This table covers 8 crystals of space group P-3m1. Their elastic constant C33, elastic constant C11 and density come from PBE calculations run in GPAW 26.7.0.

| crystal | C33 (GPa) | C11 (GPa) | density (g/cm³) |
|---|---|---|---|
| Si2Ge | 170.40 | 163.3 | 3.310 |
| Mg3Sb2 | 76.15 | 71.8 | 3.964 |
| KAgBr2 | 41.56 | 32.5 | 4.181 |
| Sc2AlN3 | 467.30 | 431.5 | 4.203 |
| Ge3TeS2 | 97.74 | 114.2 | 5.111 |
| Al3NiCu2 | 268.44 | 239.3 | 5.732 |
| In2O3 | 74.90 | 242.0 | 7.120 |
| Ta2VC3 | 527.94 | 575.6 | 11.776 |

The density ranges from 3.310 g/cm³ for Si2Ge to 11.776 g/cm³ for Ta2VC3. The density and the elastic constant C11 mostly rise together across the table. The tendency fails for KAgBr2 and Si2Ge. Although KAgBr2 has the higher density, 4.181 g/cm³ against 3.310 g/cm³, its elastic constant C11 of 32.5 GPa is lower than the 163.3 GPa of Si2Ge. KAgBr2 and Sc2AlN3 match closely in density (4.181 g/cm³, 4.203 g/cm³) yet not in elastic constant C11 (32.5 GPa, 431.5 GPa). PBE usually gives volumes slightly larger than measured, and so densities slightly too low.